## Computed values: volumes per atom of crystals of space group R3m that contain phosphorus

This table holds calculated volumes per atom for 8 crystals of space group R3m that contain phosphorus. The method was PET-OMat-S, run in UPET. Mean atomic mass comes from the chemical formula alone. No calculation was needed for it.

```
crystal      volume per atom (Å³)  mean atomic mass (u)
Al4Ga3As2P5                21.642                 44.42
AlGa4P5                    20.866                 46.07
AlGa4As2P3                 21.963                 54.86
Al2BiP                     26.603                 73.48
In4CdP4Se                  27.079                 77.46
In5As2P2N                  25.503                 79.99
Ga4InSb3P2                 27.396                 82.09
GaIn4Sb2P3                 29.174                 86.54
```

The volume per atom ranges from 20.866 Å³ for AlGa4P5 to 29.174 Å³ for GaIn4Sb2P3. Crystals with a larger volume per atom tend to have a higher mean atomic mass as well. The rule is not strict. Compare Al4Ga3As2P5 and AlGa4P5. Al4Ga3As2P5 has the larger volume per atom, 21.642 Å³ against 20.866 Å³. But its mean atomic mass, 44.42 u, is lower than the 46.07 u of AlGa4P5. The mean volume per atom is 27.288 Å³ for the 4 crystals that contain indium, and 22.768 Å³ for the rest.

Not all of these crystals are known to be makeable. Some exist only on paper, and these calculations do not settle the matter.